A table of elastic constant C13 and mean nearest-neighbour distance for crystals of space group R3m

This table gathers 14 crystals of space group R3m and gives the elastic constant C13 and mean nearest-neighbour distance of each, as MACE-MPA-0 predicts them in MACE.

| crystal | C13 (GPa) | mean nearest-neighbour distance (Å) |
|---|---|---|
| Ta2Co9W | 145.7 | 2.4942 |
| Hf3TiC3N | 139.5 | 2.2515 |
| NbCrSiC | 124.4 | 2.1935 |
| YSc2Al2N5 | 85.4 | 2.1806 |
| Mg2Cu3O5 | 84.6 | 1.9714 |
| MnCoNi2 | 78.8 | 2.4398 |
| Ga7SbAs3N3 | 57.1 | 2.1761 |
| ZnIrAs2 | 55.3 | 2.3983 |
| MgTiNi2Bi2 | 50.9 | 2.6105 |
| Al4BiSbAs2 | 35.9 | 2.5411 |
| Ga4BSb2As3 | 35.5 | 2.4366 |
| Mg4CdTeS4 | 33.0 | 2.5146 |
| LaInTeO | 24.8 | 2.6711 |
| RbAgIBr | 13.2 | 3.1353 |

Between Mg2Cu3O5, at 1.9714 Å, and RbAgIBr, at 3.1353 Å, lie the mean nearest-neighbour distances of all the other crystals. The table shows an opposing tendency: a higher elastic constant C13 usually goes with a smaller mean nearest-neighbour distance. Compare Ta2Co9W with Ga7SbAs3N3. The elastic constant C13 is higher for Ta2Co9W, 145.7 GPa against 57.1 GPa, and still the mean nearest-neighbour distance of Ta2Co9W is larger: 2.4942 Å against 2.1761 Å.